The maximum atomic spin moment and density of states near the Fermi level of films that contain oxygen

For a first look at films that contain oxygen, the table shows the maximum atomic spin moment and density of states near the Fermi level of 12 of them, as calculated with PBEsol in the unnamed code.

```
crystal            crystal structure                     film  max. spin moment of an atom (μB)  DOS within 0.2 eV of the Fermi level (states/eV per atom)
Nd2CuO4(100)                  I4/mmm                    3.9 Å                               2.6                                                      1.766
TiRuO4(010)                     Cmmm                   13.2 Å                               0.4                                                      0.553
HfVO4(010)                      Cmmm                   13.2 Å                               0.9                                                      0.508
Ti9Se4O14(110)                     –  12 Å, Se at the surface                               0.1                                                      0.475
VInO3(001)                      Pnma                   10.4 Å                               1.2                                                      0.427
VMnO4(100)                      Cmmm                    6.3 Å                               2.2                                                      0.422
Sr2CoCu2S2O2(100)             I4/mmm                    7.6 Å                               2.1                                                      0.422
Sr2CrO4(001)                  I4/mmm                    6.3 Å                               1.5                                                      0.421
La2CoCuO6(11-20)                 R-3                    5.5 Å                               1.8                                                      0.389
Nb2Cu3O8(010)                    P-1                   14.4 Å                               0.6                                                      0.328
Mg5Ni2O7(110)                      –  10 Å, Ni at the surface                               1.4                                                      0.313
CrIn2TeO8(010)                  Cmmm                    6.9 Å                               1.7                                                      0.287
```

Of all the crystals in the table, Nd2CuO4(100) has the highest density of states near the Fermi level, 1.766 states/eV per atom, and CrIn2TeO8(010) has the lowest, 0.287 states/eV per atom. For this set of crystals, there is no clear link between the density of states near the Fermi level and the maximum atomic spin moment. VInO3(001) and VMnO4(100) have nearly the same density of states near the Fermi level (0.427 states/eV per atom and 0.422 states/eV per atom), but clearly different values of the maximum atomic spin moment: 1.2 μB and 2.2 μB.